This table holds calculated values of the minimum optical phonon frequency, formation energy and maximum zone-centre phonon frequency without LO shift for 14 crystals that contain selenium. All calculations used PET-MAD-S 1.6 and were run in UPET.

```
crystal     structure  min. optical phonon at Γ (cm⁻¹)  formation energy (eV/atom)  max. phonon at Γ, no LO shift (cm⁻¹)
Al4Cu4Se7S       Imm2                             45.7                     -0.7719                                   401
Li2In2SeS3         C2                             82.3                     -1.1346                                   370
CaAlGaSe4         I-4                             74.5                     -1.2464                                   363
LuCuSeS        I4_1md                           -107.6                     -1.3378                                   328
Ba2TiSnSe6       Pmm2                            -55.1                     -1.4023                                   318
ZnCd3SeS3          Pm                             41.3                     -0.8509                                   304
LuAuSeS        I4_1md                            -31.4                     -1.2136                                   264
GaAuSe2          P3m1                             29.6                     -0.2553                                   240
ZnPb4Se4S        I4mm                           -123.1                     -0.6146                                   232
Cd7Se5S2         Immm                             36.5                     -0.6802                                   232
ZnHg4Se5          R3m                             18.2                     -0.3604                                   216
Ge4SeS3          Pmmm                           -151.2                     -0.1564                                   212
GeBi2Te3Se       Imm2                           -104.8                     -0.1089                                   170
Cd3Te2Se        I-4m2                             29.4                     -0.6319                                   164
```

- Of all entries, GeBi2Te3Se has the highest formation energy (-0.1089 eV/atom), while Ba2TiSnSe6 has the lowest (-1.4023 eV/atom).
- In most cases, the crystal with the higher formation energy has the lower maximum zone-centre phonon frequency without LO shift.
- An example that does not fit is Al4Cu4Se7S, whose formation energy (-0.7719 eV/atom) is higher than that of Ba2TiSnSe6 (-1.4023 eV/atom), although its maximum zone-centre phonon frequency without LO shift (401 cm⁻¹) is higher than that of Ba2TiSnSe6 (318 cm⁻¹).

When checking the phonon table, keep in mind that imaginary frequencies are printed with a minus sign. Finding one shows that the structure is not stable in this form.